## Minimum direct gap, mean nearest-neighbour distance and effective hole mass of crystals of three elements

The table below lists the minimum direct gap, mean nearest-neighbour distance and effective hole mass of 13 crystals of three elements. All values were calculated with PBEsol in VASP.

| crystal | minimum direct gap (eV) | mean nearest-neighbour distance (Å) | hole mass (mₑ) |
|---|---|---|---|
| CsIF2 (R-3m) | 2.713 | 2.315 | 1.80 |
| LuTaO4 (P2/c) | 4.266 | 1.967 | 1.90 |
| GeSnO4 (Pmn2_1) | 0.973 | 1.941 | 1.43 |
| CsS3I (R3m) | 1.444 | 2.605 | 2.08 |
| HfSnS4 (P-4m2) | 1.058 | 2.497 | 0.64 |
| MgZn5S6 (Pmm2) | 2.214 | 2.330 | 0.40 |
| Sn2Bi2O7 (Fd-3m) | 2.907 | 2.135 | 3.27 |
| Sc3In5N8 (Cmm2) | 0.921 | 2.121 | 0.65 |
| InPO4 (I4_1/amd) | 3.103 | 1.662 | 3.81 |
| Mg3Ag2Te4 (P-43m) | 0.818 | 2.792 | 0.20 |
| Sc2BN3 (P6_3mc) | 2.698 | 1.818 | 2.48 |
| Li4AgF5 (I4/mmm) | 2.548 | 1.952 | 0.98 |
| ZrSO (P4/nmm) | 0.598 | 2.357 | 0.45 |

In most cases, a larger effective hole mass was accompanied by a larger minimum direct gap. This did not hold for GeSnO4 and MgZn5S6. The effective hole mass of GeSnO4, 1.43 mₑ, exceeded that of MgZn5S6, 0.40 mₑ, but the minimum direct gap of GeSnO4 was smaller, at 0.973 eV against 2.214 eV. Separating the 4 crystals that contain sulfur from the others gave a mean minimum direct gap of 1.329 eV for the former and 2.327 eV for the latter.